# Computed distance to the site's neighbours and change in volume per atom for point defects in crystals that contain oxygen

The following table gives the distance to the site's neighbours and change in volume per atom for 9 point defects in crystals that contain oxygen. Every entry is the result of a PBE calculation performed with VASP.

```
crystal     crystal structure                      defect  mean distance to neighbours (Å)  change in volume (%)
MgZn3Cd2O6               P3m1                    11.1% Al                             1.83                  -0.8
KNbO3                     R3m  Mo-doped, cell of 35 atoms                             1.90                  -0.5
AlAuO2               P6_3/mmc  Si-doped, cell of 32 atoms                             1.84                   0.4
Zn2Ni3O8               P6_3mc   F-doped, cell of 26 atoms                             2.02                   0.8
SrTi2PbO6                Pmm2                     16.7% N                             1.97                   2.6
SrSnO3       cubic perovskite  Bi-doped, cell of 40 atoms                             2.13                   2.8
ZnCdW2O8                   P2                     12.5% N                             2.23                   3.2
TiSiO4                 Pmn2_1                    6.25% As                             2.26                   6.0
CuO                  P4_2/mmc                      25% Ag                             2.21                   8.2
```

No crystal in the table exceeds TiSiO4 with 6.25% As in distance to the site's neighbours (2.26 Å), and none falls below MgZn3Cd2O6 with 11.1% Al (1.83 Å). On the whole, crystals with a larger change in volume per atom also have a larger distance to the site's neighbours, although the rule is not without exceptions. I note an exception in Si-doped AlAuO2 and Mo-doped KNbO3. Although Si-doped AlAuO2 has a larger change in volume per atom (0.4 %) than Mo-doped KNbO3 (-0.5 %), its distance to the site's neighbours of 1.84 Å is smaller than the 1.90 Å found for Mo-doped KNbO3.